Comparison of point defects in crystals that contain niobium by change in volume per atom, distance to the site's neighbours and density of states near the Fermi level

The 12 point defects in crystals that contain niobium in the table were treated with rev-vdW-DF2 in VASP 6.6.1, and their change in volume per atom, distance to the site's neighbours and density of states near the Fermi level are given as calculated.

| crystal | crystal structure | defect | change in volume (%) | mean distance to neighbours (Å) | DOS within 0.4 eV of the Fermi level (states/eV per atom) |
|---|---|---|---|---|---|
| NbPt2Se6 | P-3m1 | 25% Bi | 3.8 | 2.87 | 0.45 |
| NbSnS4 | P3m1 | Cr-doped, cell of 24 atoms | -0.2 | 2.44 | 0.26 |
| NbMnBr6 | P-31m | 5.56% S | -0.6 | 2.33 | 0.31 |
| NbRhTe2Se2 | Pm | S-doped, cell of 24 atoms | -0.5 | 2.43 | 0.30 |
| NbS2 | R3m | 12.5% Cl | 0.4 | 2.58 | 0.52 |
| Nb2WMoS8 | Pmm2 | 25% Bi | 4.1 | 2.67 | 0.43 |
| NbMoSe2S2 | P-6m2 | In-doped, cell of 24 atoms | 2.8 | 2.71 | 0.70 |
| NbWSe2S2 | P-6m2 | 12.5% Cl | -0.6 | 2.54 | 0.30 |
| HfNbTe4 | P-6m2 | 6.25% As | 0.9 | 2.63 | 0.52 |
| NbW3Se8 | Pmm2 | 6.25% P | -1.1 | 2.43 | 0.44 |
| NbWSe4 | P-6m2 | P-doped, cell of 24 atoms | -0.9 | 2.43 | 0.54 |
| NbWTe2S2 | P-6m2 | 25% P | -1.3 | 2.45 | 0.68 |

Crystals with a larger change in volume per atom tend to have a larger distance to the site's neighbours as well. The trend does not hold for NbMnBr6 with 5.56% S relative to NbWTe2S2 with 25% P. The change in volume per atom is larger for NbMnBr6 with 5.56% S (-0.6 %) than for NbWTe2S2 with 25% P (-1.3 %), while the distance to the site's neighbours is smaller for NbMnBr6 with 5.56% S (2.33 Å) than for NbWTe2S2 with 25% P (2.45 Å). Among these crystals, the change in volume per atom is largest for Nb2WMoS8 with 25% Bi (4.1 %) and smallest for NbWTe2S2 with 25% P (-1.3 %).